# Crystals that contain lead: density and mean nearest-neighbour distance

Calculated density and mean nearest-neighbour distance for 12 crystals that contain lead. Method: r2SCAN. Code: VASP 6.6.1. Mean atomic mass here is a formula value, not an output of the runs.

| crystal | structure | density (g/cm³) | mean nearest-neighbour distance (Å) | mean atomic mass (u) |
|---|---|---|---|---|
| Au4PbBi | F-43m | 15.4 | 3.007 | 200.68 |
| Ca2Au2Pb | P4/mbm | 9.0 | 2.961 | 136.26 |
| ZrSnPb2O6 | Imm2 | 8.4 | 2.107 | 72.03 |
| Pb4Te3Se | Pmmm | 8.0 | 3.192 | 161.32 |
| SrPb2 | CdI2 type | 7.9 | 3.188 | 167.34 |
| Pb2SeS | Pmm2 | 7.7 | 2.956 | 131.36 |
| SnPb3Se4 | P4/mmm | 7.6 | 3.051 | 132.02 |
| KPbBi | Imma | 7.0 | 3.503 | 151.76 |
| MnPbTeS | R3m | 6.9 | 2.830 | 105.45 |
| Ge3Pb | P3m1 | 6.5 | 2.538 | 106.27 |
| ZnPbS2 | P4/mmm | 6.4 | 2.786 | 84.17 |
| Li4Mg2SnPb | R-3m | 4.4 | 2.885 | 50.28 |

Crystals with a larger mean nearest-neighbour distance mostly have a higher mean atomic mass too. Not without exceptions. Compare KPbBi and Au4PbBi. KPbBi has the larger mean nearest-neighbour distance, 3.503 Å against 3.007 Å. But its mean atomic mass is lower, 151.76 u against 200.68 u. Mean nearest-neighbour distance runs from 2.107 Å for ZrSnPb2O6 up to 3.503 Å for KPbBi. Some of these crystals exist only on paper. Whether all of them can be made is not shown by these calculations.